### Table of effective electron mass and minimum direct gap for crystals that contain titanium

The effective electron mass and minimum direct gap shown here for 10 crystals that contain titanium come from PW91 calculations run in SIESTA. PBEsol was used beforehand to relax the crystal structures. No calculation is involved in the mean atomic mass, which is taken from the formula.

| crystal | structure | mean atomic mass (u) | electron mass (mₑ) | minimum direct gap (eV) |
|---|---|---|---|---|
| BaSrTi2O6 | Amm2 | 41.7 | 0.628 | 2.3 |
| Mg2ZrTiO6 | P4/mmm | 28.4 | 0.285 | 1.1 |
| TiSiSn2O8 | P3m1 | 36.8 | 0.689 | 2.9 |
| Sr2TiSnO6 | P4/m | 43.8 | 0.451 | 3.1 |
| BaCaTi2O6 | P4/mmm | 36.9 | 0.549 | 1.9 |
| Ti3SnO8 | R-3 | 32.5 | 1.533 | 1.9 |
| Mg2ZrTiO6 | Pmm2 | 28.4 | 0.488 | 3.1 |
| Sr2TiSnO6 | Pmm2 | 43.8 | 1.165 | 2.9 |
| Ba2TiPbO6 | Amm2 | 62.6 | 0.556 | 1.2 |
| Ba3ZrTi2O9 | Pmm2 | 49.5 | 0.695 | 2.6 |

Averaged over the 4 crystals that contain tin, the minimum direct gap is 2.7 eV. For the rest it is 2.0 eV. Across the table, knowing the effective electron mass of a crystal says little about its minimum direct gap.